We calculated the mean nearest-neighbour distance and elastic constant C44 of 16 crystals with the bcc structure with PET-OMAD-S, using UPET 0.3.1. The results are collected in the table.

```
crystal  mean nearest-neighbour distance (Å)  C44 (GPa)
In                                    3.2255       13.1
Bi                                    3.3860       20.6
Mo                                    2.7107       75.3
Sb                                    3.2299       16.7
Sr                                    4.0480       15.1
K                                     4.5092        3.1
Nb                                    2.8350       15.7
Ta                                    2.8417       29.5
Zr                                    3.0467       19.8
Ag                                    2.7898       67.2
Li                                    2.9733        9.8
Na                                    3.6109        6.1
Ca                                    3.7332       16.4
Cr                                    2.4341       71.2
Rb                                    4.7870        1.8
Mg                                    3.0760       31.6
```

The mean nearest-neighbour distance was largest for Rb (4.7870 Å) and smallest for Cr (2.4341 Å). In most cases, the crystals with the larger mean nearest-neighbour distance showed the lower elastic constant C44. An exception to this was found in Bi compared with Li: 3.3860 Å against 2.9733 Å for the mean nearest-neighbour distance, which is larger for Bi, but 20.6 GPa against 9.8 GPa for the elastic constant C44, which is higher for Bi. With almost equal mean nearest-neighbour distances (2.8350 Å and 2.7898 Å), Nb and Ag still came out with clearly different elastic constants C44, 15.7 GPa and 67.2 GPa.